Table of shear modulus and transverse speed of sound for crystals of space group Pm

The table below lists shear modulus and transverse speed of sound for 13 crystals of space group Pm. All values were calculated with MACE-MPA-0+D3(BJ) in MACE.

| crystal | shear modulus (GPa) | transverse speed of sound (km/s) |
|---|---|---|
| Bi4Se3SCl4 | 10.4 | 1.3 |
| CsRb3As4O8 | 9.6 | 1.5 |
| ZnCd4HgS6 | 15.1 | 1.7 |
| Sc3SbTe4Se2 | 20.7 | 1.9 |
| Zn4CdHgS6 | 23.1 | 2.2 |
| ZrHfTi2Se8 | 31.0 | 2.2 |
| ZnCdBi4O12 | 39.0 | 2.2 |
| Ga3SbAs2 | 29.4 | 2.3 |
| Mg2Zn4GaIn3O12 | 36.4 | 2.6 |
| MgGa2In2CdO8 | 45.4 | 2.7 |
| Ta3SbO10 | 78.5 | 3.4 |
| Li6AsPO8 | 41.2 | 3.8 |
| HfSiGeSnO8 | 114.2 | 4.1 |

Crystals with a higher transverse speed of sound mostly have a higher shear modulus as well. It is a tendency, not a strict rule. Compare Ga3SbAs2 with ZnCdBi4O12. Ga3SbAs2 has the higher transverse speed of sound of the two, 2.3 km/s against 2.2 km/s. Its shear modulus is still lower, 29.4 GPa against 39.0 GPa.